Point defects in crystals that contain gallium, calculated change in volume per atom and distance to the site's neighbours

The table below lists the change in volume per atom and distance to the site's neighbours of 10 point defects in crystals that contain gallium, as calculated with PBE in Quantum ESPRESSO 7.5.

\begin{tabular}{lrrrr}
\hline
crystal & crystal structure & defect & change in volume (\%) & mean distance to neighbours (Å) \\
\hline
GaBO3 & R-3c & 16.7\% N & 2.39 & 1.465 \\
Ga4P3N & Cm & 16.7\% C & -6.64 & 2.029 \\
Ga2PN & P-4m2 & C-doped, cell of 32 atoms & 0.16 & 2.032 \\
Al2Ga4P3N3 & P3m1 & Ge-doped, cell of 36 atoms & 0.35 & 2.352 \\
GaInO3 & R3c & 25\% Pb & 2.24 & 2.356 \\
SrGaSnH & P3m1 & P-doped, cell of 36 atoms & -1.64 & 2.507 \\
Ga2In3As2P3 & Cm & Ge-doped, cell of 30 atoms & 0.72 & 2.560 \\
GaInAsP & P3m1 & 25\% Hg & -0.80 & 2.588 \\
Ga2SbP & P-4m2 & 25\% Sn & -0.29 & 2.617 \\
Ga5Sb2As2P & Imm2 & 20\% Pb & 7.75 & 2.932 \\
\hline
\end{tabular}

The smallest distance to the site's neighbours is obtained for GaBO3 with 16.7% N, with 1.465 Å, and the largest for Ga5Sb2As2P with 20% Pb, with 2.932 Å. Within this table, the change in volume per atom gives no clear indication of the distance to the site's neighbours. The 3 crystals that contain arsenic have a mean distance to the site's neighbours of 2.693 Å, the others one of 2.194 Å.